## How crystals that contain selenium compare in effective hole mass, effective electron mass and minimum direct gap

For 6 crystals that contain selenium, we calculate the effective hole mass, effective electron mass and minimum direct gap with r2SCAN, running the calculations in VASP 6.6.1, and collect the results in the table below. We take the structures as relaxed with r2SCAN+rVV10 and do not relax them again. The formula alone fixes the mean atomic mass, so this column is not a computed result.

```
crystal,structure,hole mass (mₑ),electron mass (mₑ),mean atomic mass (u),minimum direct gap (eV)
GeBi3SbSe7,P3m1,0.272,0.2,114.5,0.53
WSe2,P6_3/mmc,0.842,0.5,113.9,1.59
Mo4Te7Se,Cm,1.579,0.7,113.0,0.98
MoTeSe,Cm,1.180,0.8,100.8,0.91
Ge2Sn2Se3S,Pm,0.571,0.4,81.5,0.98
Sc2TeSe2,R3m,0.486,0.5,75.1,1.39
```

The largest effective hole mass belongs to Mo4Te7Se (1.579 mₑ) and the smallest to GeBi3SbSe7 (0.272 mₑ). Where the effective electron mass is larger, the effective hole mass tends to be larger too. The trend does not hold for MoTeSe and Mo4Te7Se. The effective electron mass of MoTeSe (0.8 mₑ) exceeds that of Mo4Te7Se (0.7 mₑ), while the effective hole mass of MoTeSe (1.180 mₑ) is smaller than the 1.579 mₑ of Mo4Te7Se. Split the table in two: 3 crystals contain tellurium and average an effective hole mass of 1.082 mₑ, and the remaining ones average 0.562 mₑ.